**Density of states near the Fermi level and work function across a set of films with (100) faces**

Each row of the table is one of 10 films with (100) faces. The columns hold density of states near the Fermi level and work function. These were obtained from calculations with AM05 in SIESTA 5.4.2. PBE was used for an earlier relaxation of the crystal structures.

| crystal | crystal structure | film | DOS within 0.2 eV of the Fermi level (states/eV per atom) | work function (eV) |
|---|---|---|---|---|
| V2SO3(100) | – | 9 Å, S at the surface | 0.428 | 5.65 |
| Co2SeC(100) | Pmn2_1 | 8.3 Å | 0.551 | 5.11 |
| V2SeO3(100) | – | 9 Å, Se at the surface | 0.462 | 5.10 |
| NiPtSiGe(100) | P2_1 | 14.6 Å | 0.445 | 4.60 |
| NiPdSiGe(100) | Pmn2_1 | 5.1 Å | 0.405 | 4.37 |
| Ti3Al10Ga2(100) | – | 11 Å, Ga at the surface | 0.567 | 4.24 |
| Ti3Al10Ag2(100) | – | 11 Å, Ag at the surface | 0.591 | 4.11 |
| ZrNiP2(100) | P4/nmm | 5.4 Å | 0.649 | 4.08 |
| Ti2SiC(100) | P2_1/m | 9.3 Å | 0.756 | 3.24 |
| Ta2Nb4C3(100) | C2/m | 8.1 Å | 0.901 | 3.11 |

- Crystals with a higher density of states near the Fermi level mostly have a smaller work function.
- The tendency does not hold for every pair. For Co2SeC(100), the density of states near the Fermi level is higher than for NiPdSiGe(100) (0.551 states/eV per atom and 0.405 states/eV per atom), but the work function is larger (5.11 eV and 4.37 eV).
- Of all crystals in the table, Ta2Nb4C3(100) has the highest density of states near the Fermi level, with 0.901 states/eV per atom. NiPdSiGe(100) has the lowest, with 0.405 states/eV per atom.